**Computed mean nearest-neighbour distance and band gap for a set of crystals that contain aluminium**

Listed below are 8 crystals that contain aluminium together with their mean nearest-neighbour distance and band gap, as calculated with SCAN in VASP. It should be kept in mind that some of these crystals exist only on paper. The calculations do not show whether each of them can actually be made.

| crystal | mean nearest-neighbour distance (Å) | band gap (eV) |
|---|---|---|
| TiNbAl6 (Cmmm) | 2.69 | 0.00 |
| TiAlCoNi (P4mm) | 2.49 | 0.00 |
| TiTaAl6 (Cmmm) | 2.70 | 0.00 |
| AlAgPt2Mo12 (P2/m) | 2.53 | 0.00 |
| AlIn4AsP4 (Imm2) | 2.51 | 1.13 |
| YScAlInO6 (R3) | 2.00 | 4.45 |
| CaAl2 (cubic Laves) | 2.98 | 0.00 |
| TiAlCoAg (P4mm) | 2.54 | 0.00 |

- Crystals with a larger band gap mostly show a smaller mean nearest-neighbour distance, even if a few do not follow this pattern.
- The tendency breaks down for AlIn4AsP4 and TiAlCoNi: AlIn4AsP4 has the larger band gap of the two (1.13 eV against 0.00 eV), yet its mean nearest-neighbour distance (2.51 Å) is larger than that of TiAlCoNi (2.49 Å).
- In this set, no crystal exceeds CaAl2 in mean nearest-neighbour distance (2.98 Å), and none falls below YScAlInO6 (2.00 Å).